# Calculated formation energy and mean nearest-neighbour distance for a set of crystals that contain hafnium

The following table presents the formation energy and mean nearest-neighbour distance of 12 crystals that contain hafnium, as calculated with PBE using GPAW. The mean atomic mass requires no calculation of the crystal, since it is fixed by the chemical formula.

| crystal | structure | formation energy (eV/atom) | mean atomic mass (u) | mean nearest-neighbour distance (Å) |
|---|---|---|---|---|
| HfVGe | I4/mmm | -0.61 | 101 | 2.660 |
| Hf8Al2C3N3 | P-3m1 | -1.14 | 97 | 2.362 |
| HfN | NiAs type | -1.65 | 96 | 2.310 |
| HfTa2NbGa2Co6 | P3m1 | -0.30 | 94 | 2.518 |
| Zr3Hf2NbZn6 | Cmm2 | -0.13 | 93 | 2.787 |
| Hf2WMoN4 | P-6m2 | -0.77 | 87 | 2.188 |
| HfNbSiC | R3m | -0.58 | 78 | 2.355 |
| HfNb3Si3Ge | Pm | -0.55 | 77 | 2.551 |
| ScHfV2Al4Sb4 | C222 | -0.16 | 77 | 2.788 |
| HfTi2MoSi4 | Pmm2 | -0.38 | 60 | 2.592 |
| HfTiGe2O8 | I-4m2 | -2.32 | 42 | 1.825 |
| HfTi2VO8 | Pm | -2.89 | 38 | 1.848 |

The values of the mean nearest-neighbour distance span the interval between 1.825 Å, found for HfTiGe2O8, and 2.788 Å, found for ScHfV2Al4Sb4. In general, the formation energy tends to be higher where the mean nearest-neighbour distance is larger. HfVGe and HfTa2NbGa2Co6 do not follow the tendency. The mean nearest-neighbour distance is 2.660 Å for HfVGe and 2.518 Å for HfTa2NbGa2Co6, so larger for HfVGe, while the formation energy of HfVGe (-0.61 eV/atom) is lower than that of HfTa2NbGa2Co6 (-0.30 eV/atom). Calculations of this kind do not establish whether all of these crystals can be synthesized, and some of them exist only as theoretical structures.